### Table of electron affinity, minimum direct gap and ionisation energy for films with (11-20) faces

Here we compare 7 films with (11-20) faces. For each one the table gives the electron affinity, minimum direct gap and ionisation energy. The values come from LDA calculations in GPAW. The geometries are those relaxed with PBE, not with the method used for the values.

```
crystal           crystal structure                   film  electron affinity (eV)  minimum direct gap (eV)  ionisation energy (eV)
NaInF4(11-20)                  R-3m                  7.8 Å                     4.5                    4.105                    8.46
Al2O3(11-20)                    R-3                  4.8 Å                     4.0                    3.373                    7.29
BN(11-20)                  wurtzite                 11.5 Å                     3.1                    4.168                    7.01
CdS(11-20)                        –  8 Å, S at the surface                     4.7                    1.688                    6.40
CuCl(11-20)                wurtzite                  5.7 Å                     3.8                    2.119                    5.87
AlInP2(11-20)                   R3m                  4.0 Å                     3.8                    2.094                    5.83
AlGaInAs3(11-20)               P3m1                  4.2 Å                     3.7                    1.824                    5.42
```

The minimum direct gap of BN(11-20) is 4.168 eV. This is the largest value here. The smallest value belongs to CdS(11-20), at 1.688 eV. Crystals with a higher ionisation energy mostly have a larger minimum direct gap as well. An exception is CdS(11-20) against AlInP2(11-20). Its ionisation energy is higher (6.40 eV against 5.83 eV), yet its minimum direct gap is smaller (1.688 eV against 2.094 eV).